The table below lists the mean nearest-neighbour distance, density and band gap of 11 crystals that contain calcium, calculated with r2SCAN in VASP 6.6.1. The mean atomic mass follows from the formula alone and was not calculated.

```
crystal                    mean nearest-neighbour distance (Å)  density (g/cm³)  mean atomic mass (u)  band gap (eV)
CaCO3 (P321)                                             1.506            2.678                    20           5.66
Ca3SiTe (P-6m2)                                          3.111            3.015                    55           0.37
CaTiO3 (Amm2)                                            1.989            3.892                    27           2.59
CaAlIn (Imma)                                            3.058            4.216                    61           0.00
Ca3WO6 (R-3)                                             2.046            4.745                    40           3.77
CaSbAsO6 (P312)                                          1.924            4.918                    37           3.84
Sr2CaRuO6 (I4/m)                                         2.083            5.023                    41           0.00
CaGeO3 (cubic perovskite)                                2.024            5.106                    32           1.60
CaMgHf2P4 (P4/mmm)                                       2.664            5.880                    68           0.00
CaZnBiF (P4/nmm)                                         2.598            6.634                    83           0.48
CaCuBi (P6_3/mmc)                                        2.871            6.951                   104           0.00
```

Of the crystals listed, 6 contain oxygen. Their mean band gap is 2.91 eV, while the others have a mean of 0.17 eV. As a rule, though not without exceptions, a larger band gap goes together with a smaller mean nearest-neighbour distance in this table. An exception is Ca3SiTe: its band gap (0.37 eV) is larger than that of Sr2CaRuO6 (0.00 eV), yet its mean nearest-neighbour distance (3.111 Å) is larger than that of Sr2CaRuO6 (2.083 Å).